The following table gives the mean nearest-neighbour distance, formation energy and density of 10 crystals that contain selenium, as calculated in VASP with PBE.

| crystal | structure | mean nearest-neighbour distance (Å) | formation energy (eV/atom) | density (g/cm³) |
|---|---|---|---|---|
| Cd3Pb3Te3Se2S | Cm | 2.9466 | -0.41 | 7.4 |
| Tl3Se3N | R3m | 2.4792 | 0.10 | 7.4 |
| Sn4SeS3 | C2/m | 2.9344 | -0.41 | 5.3 |
| KNaNbSe2 | P3m1 | 2.8323 | -0.65 | 3.8 |
| GeBi2Te3Se | Imm2 | 2.8453 | -0.12 | 6.5 |
| Cd3Se2S | P3m1 | 2.6252 | -0.62 | 5.1 |
| LiZn2InSe4 | I-42m | 2.5181 | -0.79 | 4.7 |
| K6ZnSe4 | P6_3mc | 2.9721 | -1.09 | 2.8 |
| Si2GeSn3Se12 | P1 | 2.4101 | -0.26 | 4.3 |
| Mg2Zn5CdSe8 | R3m | 2.5109 | -0.82 | 4.6 |

The highest formation energy in the table belongs to Tl3Se3N (0.10 eV/atom), and the lowest belongs to K6ZnSe4 (-1.09 eV/atom). The density and the formation energy mostly move in the same direction. A crystal with a higher density usually also has a higher formation energy. Compare Cd3Se2S and Si2GeSn3Se12: the density is higher for Cd3Se2S (5.1 g/cm³ as opposed to 4.3 g/cm³), yet the formation energy of Cd3Se2S is lower, at -0.62 eV/atom against -0.26 eV/atom. Taking the 3 crystals that contain zinc as one group, their mean formation energy is -0.90 eV/atom. The remaining crystals have a mean of -0.34 eV/atom. Volumes calculated with PBE tend to be a little larger than measured ones, which makes the densities a little too low. It should be kept in mind that some of these crystals exist only on paper. Calculations like these cannot show whether they can be made.